**Calculated formation energy and density of crystals that contain lead**

For 16 crystals that contain lead, the formation energy and density were calculated with rev-vdW-DF2 using CP2K and are given below.

```
crystal             formation energy (eV/atom)  density (g/cm³)
Ge3Sn4Pb4C5 (P3m1)                      0.9432            7.155
GeSnPb8 (R3m)                           0.2557            7.560
Nb3Pb (Pm-3n)                           0.2013           10.269
Si4Ge2PbC3 (R3m)                        0.1523            5.335
PbSe4S (Pmn2_1)                        −0.0134            5.636
Ag2PbSbI (P3m1)                        −0.1302            7.155
AlPbTe3 (P-31m)                        −0.1649            6.254
BaPb5 (P6/mmm)                         −0.2595            9.358
LaSnPb2 (P4/mmm)                       −0.4718            9.116
Pb2Bi2Se5 (P-3m1)                      −0.4902            7.535
SnPb3Te2Se2 (Pm)                       −0.4945            7.170
LaSn2Pb (P4/mmm)                       −0.5087            8.124
Cd5PbSe3S3 (P3m1)                      −0.6109            5.180
Pb2SeS (P4/nmm)                        −0.6499            7.503
TaPbSe2 (P-6m2)                        −0.6747            9.072
LaPb3Te4 (Pm-3m)                       −0.6771            7.362
```

With 10.269 g/cm³, the density of Nb3Pb is the highest in the table. That of Cd5PbSe3S3, 5.180 g/cm³, is the lowest. No clear relation between the density and the formation energy is apparent in this table. Ge3Sn4Pb4C5 and SnPb3Te2Se2 are nearly alike in density (7.155 g/cm³ and 7.170 g/cm³) yet differ clearly in formation energy (0.9432 eV/atom and −0.4945 eV/atom). The mean density is 6.106 g/cm³ among the 3 crystals that contain sulfur and 7.805 g/cm³ among the others. The ability to make all of these crystals is not demonstrated by such calculations, and some of them are known only on paper.